The volume per atom and density given below for 9 crystals of space group P4/mmm that contain oxygen come from calculations with LDA in VASP.

| crystal | volume per atom (Å³) | density (g/cm³) |
|---|---|---|
| ZrHfPb2O6 | 13.74 | 9.4 |
| TaInPb2O6 | 13.43 | 10.0 |
| Ba2ZrTiO6 | 13.42 | 6.3 |
| NbInPb2O6 | 13.40 | 8.9 |
| BaSr2Sn3O9 | 13.37 | 6.7 |
| Ba2TiNbO6 | 12.85 | 6.6 |
| VInPb2O6 | 12.54 | 9.0 |
| SrCaNb2O6 | 12.51 | 5.4 |
| MgZnO2 | 9.24 | 5.5 |

The density tends to follow the volume per atom, being higher for most crystals whose volume per atom is larger. A counterexample is Ba2ZrTiO6, whose volume per atom (13.42 Å³) is larger than that of VInPb2O6 (12.54 Å³) but whose density (6.3 g/cm³) is lower than the value for VInPb2O6 (9.0 g/cm³). To obtain the density, the mean atomic mass is divided by the volume per atom. For masses in u and volumes in Å³, the factor 1.6605 converts the result to g/cm³.